### Crystals of space group Amm2 that contain phosphorus: maximum atomic spin moment and formation energy

Listed below are the maximum atomic spin moment and formation energy of 10 crystals of space group Amm2 that contain phosphorus. The numbers come from calculations with PBE as the method and GPAW as the code. The mean atomic mass is given for reference and is obtained from the formula alone.

| crystal | max. spin moment of an atom (μB) | mean atomic mass (u) | formation energy (eV/atom) |
|---|---|---|---|
| Co5NiP3 | 0.7 | 50 | -0.4848 |
| FeIrP | 2.3 | 93 | -0.3310 |
| Cr2PI | 2.9 | 65 | -0.0137 |
| V2AsPO8 | 1.8 | 28 | -1.8474 |
| Mn3CoNi2P3 | 2.6 | 48 | -0.5683 |
| V2PBr | 1.8 | 53 | -0.3946 |
| Fe3CoNi2P3 | 1.7 | 49 | -0.4828 |
| FeRuP | 2.4 | 63 | -0.3804 |
| Li4Fe3MoP4 | 1.4 | 35 | -0.5931 |
| FeCoP | 1.9 | 49 | -0.4975 |

Crystals with a higher formation energy tend to have a higher mean atomic mass as well. Compare Cr2PI with FeIrP: although Cr2PI has the higher formation energy, -0.0137 eV/atom as opposed to -0.3310 eV/atom, its mean atomic mass (65 u) is lower than that of FeIrP (93 u). The formation energy spans from -1.8474 eV/atom for V2AsPO8 to -0.0137 eV/atom for Cr2PI.

Not all of the crystals here are known to be makeable. Some exist only on paper, and the calculations do not settle the question.